The following table gives defect formation energy and maximum shift of a host atom for 11 point defects in crystals that contain silicon. These are calculated values, obtained with UPET at the PET-OMAD-S level.

```
crystal    crystal structure                                                       defect  defect formation energy (eV)  max. shift of a host atom (Å)
BaSi2              CdI2 type                            Au interstitial, cell of 28 atoms                         1.373                            0.6
SiGe7Sn4                P3m1                   Sn vacancy (site 2 of 4), cell of 35 atoms                         1.858                            0.7
Si3GeSn2                  Cm                   Sn vacancy (site 3 of 4), cell of 23 atoms                         1.994                            0.8
Si5C                    P3m1                   Si vacancy (site 5 of 5), cell of 23 atoms                         2.262                            0.5
HfPtSi2               Pmc2_1   Si vacancy (next to 4 Hf, 2 Pt and 4 Si), cell of 31 atoms                         2.388                            0.1
Pt4SiGe                 C2/m                          Pt-on-Ge antisite, cell of 24 atoms                         2.534                            0.1
Pt2Si                   P31m                   Si vacancy (site 2 of 2), cell of 26 atoms                         2.730                            0.2
SiGe2                  I-4m2                  Ge vacancy (next to 4 Si), cell of 29 atoms                         3.101                            0.5
Pd5PtSi3                Amm2  Pt-on-Si antisite (next to 7 Pd and 2 Pt), cell of 36 atoms                         3.676                            0.5
Nb6AlSiC4              P-6m2                   Nb vacancy (site 1 of 3), cell of 47 atoms                         3.820                            0.1
MoSiGe                  I4mm                          Ge-on-Mo antisite, cell of 27 atoms                         4.209                            0.1
```

The defect formation energy ranges from 1.373 eV for the Au interstitial in BaSi2 to 4.209 eV for the Ge-on-Mo antisite in MoSiGe. On the whole, crystals with a larger maximum shift of a host atom have a lower defect formation energy. The Pt-on-Si antisite in Pd5PtSi3 and the Si vacancy in HfPtSi2 are an exception: the maximum shift of a host atom of the Pt-on-Si antisite in Pd5PtSi3 is larger (0.5 Å against 0.1 Å), but its defect formation energy of 3.676 eV is higher than that of the Si vacancy in HfPtSi2 (2.388 eV). Defect energies are given for neutral defects, with atoms exchanged with the pure elements.